For 16 crystals of space group P6/mmm, the volume per atom and maximum zone-centre phonon frequency without LO shift were calculated with PET-OMat-S in UPET. The values are given below.

\begin{tabular}{lrr}
\hline
crystal & volume per atom (Å³) & max. phonon at Γ, no LO shift (cm⁻¹) \\
\hline
LuCo5 & 13.361 & 292 \\
MgZrIr6Si4 & 15.959 & 506 \\
YCd3Si2 & 21.873 & 263 \\
LaHg2 & 27.069 & 109 \\
YAl3Ag2 & 19.284 & 319 \\
BaTaIr6Si4 & 16.601 & 520 \\
VP2 & 13.031 & 234 \\
BaZrIr6Si4 & 16.831 & 490 \\
YB2 & 12.090 & 609 \\
ThZn2 & 21.670 & 183 \\
LaLuIr6B4 & 13.739 & 717 \\
CrB2 & 7.556 & 903 \\
NaIn2 & 27.000 & 121 \\
LuPt5 & 18.164 & 246 \\
Li2Pd & 14.031 & 469 \\
MgB2 & 9.628 & 686 \\
\hline
\end{tabular}

The volume per atom and the maximum zone-centre phonon frequency without LO shift tend to move in opposite directions. BaZrIr6Si4 and VP2 run against this. BaZrIr6Si4 has the larger volume per atom (16.831 Å³ against 13.031 Å³), but its maximum zone-centre phonon frequency without LO shift, 490 cm⁻¹, is higher than the 234 cm⁻¹ of VP2. The maximum zone-centre phonon frequency without LO shift of CrB2, 903 cm⁻¹, is the highest maximum zone-centre phonon frequency without LO shift in the table. At the other end stands LaHg2 with 109 cm⁻¹.